Calculations with PBE in CP2K 2026.2 give the mean nearest-neighbour distance and band gap of the 6 crystals that contain yttrium shown in the table.

```
crystal            mean nearest-neighbour distance (Å)  band gap (eV)
YNbO4 (Imm2)                                      1.95            3.8
YGa3N4 (P3m1)                                     2.01            1.4
Y2ScAl2N5 (R3m)                                   2.03            2.2
YAgPt2O4 (I4/mmm)                                 2.07            0.0
Cs2Y2S3O (Pm)                                     2.74            2.0
Y2AlAs3 (P-6m2)                                   2.84            0.0
```

- As a rule, though not without exception, a crystal with a larger band gap has a smaller mean nearest-neighbour distance.
- An exception: Y2ScAl2N5 has a larger band gap than YGa3N4 (2.2 eV and 1.4 eV), but the mean nearest-neighbour distance of Y2ScAl2N5, 2.03 Å, is larger than that of YGa3N4, 2.01 Å.
- Reading down the mean nearest-neighbour distance column, the largest value is that of Y2AlAs3, 2.84 Å, and the smallest value is that of YNbO4, 1.95 Å.